Crystals that contain palladium, Poisson's ratio, Debye temperature, longitudinal speed of sound and volume per atom

I calculated the Poisson's ratio, Debye temperature, longitudinal speed of sound and volume per atom of 6 crystals that contain palladium with LDA in VASP, and the table below lists the results.

| crystal | structure | Poisson's ratio | elastic Debye temperature (K) | longitudinal speed of sound (km/s) | volume per atom (Å³) |
|---|---|---|---|---|---|
| PdSn2 | fluorite | 0.390 | 200.02 | 3.91 | 21.797 |
| ScPdSb | half-Heusler | 0.306 | 327.05 | 5.07 | 20.290 |
| PdPt3Si4 | Pm | 0.326 | 355.80 | 5.14 | 14.656 |
| Zn2PdRu | Pmm2 | 0.337 | 373.03 | 5.34 | 13.362 |
| AlPd | CsCl type | 0.357 | 375.40 | 5.70 | 13.793 |
| BePd | CsCl type | 0.338 | 439.01 | 5.86 | 10.714 |

I see a tendency for the volume per atom to be smaller where the longitudinal speed of sound is higher. AlPd and Zn2PdRu do not fit the trend: longitudinal speed of sound 5.70 km/s against 5.34 km/s, yet volume per atom 13.793 Å³ against 13.362 Å³, so the volume per atom of AlPd is larger. The volume per atom of PdSn2, 21.797 Å³, is the largest volume per atom here, while that of BePd, 10.714 Å³, is the smallest volume per atom.